Crystals of space group P4/mmm that contain bromine: calculated density and band gap

All entries in the table below, the density and band gap of 8 crystals of space group P4/mmm that contain bromine, are results of calculations with PBEsol performed in VASP 6.6.1.

| crystal | density (g/cm³) | band gap (eV) |
|---|---|---|
| RbBr2Cl | 2.80 | 1.6 |
| Rb2AgBiBr6 | 4.51 | 0.0 |
| Y2AsBr3 | 4.60 | 0.0 |
| Cs2GeSnBr6 | 4.37 | 0.0 |
| NaBr2Cl | 2.88 | 1.1 |
| KSnI2Br | 3.82 | 0.0 |
| KBr2Cl | 2.55 | 1.5 |
| CsBr2Cl | 2.96 | 1.7 |

Crystals with a larger band gap mostly show a lower density, even if a few do not follow this pattern. The tendency breaks down for CsBr2Cl and KBr2Cl: CsBr2Cl has the larger band gap of the two (1.7 eV against 1.5 eV), yet its density (2.96 g/cm³) is higher than that of KBr2Cl (2.55 g/cm³). Along NaBr2Cl 1.1 eV, KBr2Cl 1.5 eV, RbBr2Cl 1.6 eV, CsBr2Cl 1.7 eV, in which one element descends its group of the periodic table, the band gap goes up with every step. Band gaps calculated with PBEsol are usually smaller than measured ones.